# Table of band gaps for crystals that contain phosphorus

Calculations with HSE06, performed in VASP 6.6.1, provide the band gaps of the 11 crystals that contain phosphorus shown below. For the relaxation of the structures, which was done first, r2SCAN was used. No calculation is involved in the mean atomic mass, which is obtained from the formula of each crystal.

```
crystal,structure,mean atomic mass (u),band gap (eV)
Al5GaP6,P3m1,32.54,2.224
ZrP2S6,Fdd2,38.39,3.049
MgSiP2,I-42d,28.58,2.013
NaPCO,R3m,20.49,3.448
AlGa2Sb2P,P3m1,73.49,0.781
Hf3P4,C2/m,94.20,0.000
In6Sb5P,Pmm2,110.72,0.156
GaP,NiAs type,50.35,0.000
B3P2N,Imm2,18.06,1.514
TaNbP2,Pm,83.95,0.000
CsMg4P3,P4/mmm,40.38,2.067
```

A larger band gap tends to go with a lower mean atomic mass, although the relation is not strict. The tendency does not hold for ZrP2S6 and B3P2N: ZrP2S6 has the larger band gap of the two, 3.049 eV against 1.514 eV, but its mean atomic mass, 38.39 u, is higher than that of B3P2N, 18.06 u. A further exception is In6Sb5P, whose band gap of 0.156 eV is larger than the 0.000 eV of GaP, yet whose mean atomic mass of 110.72 u is higher than that of GaP (50.35 u).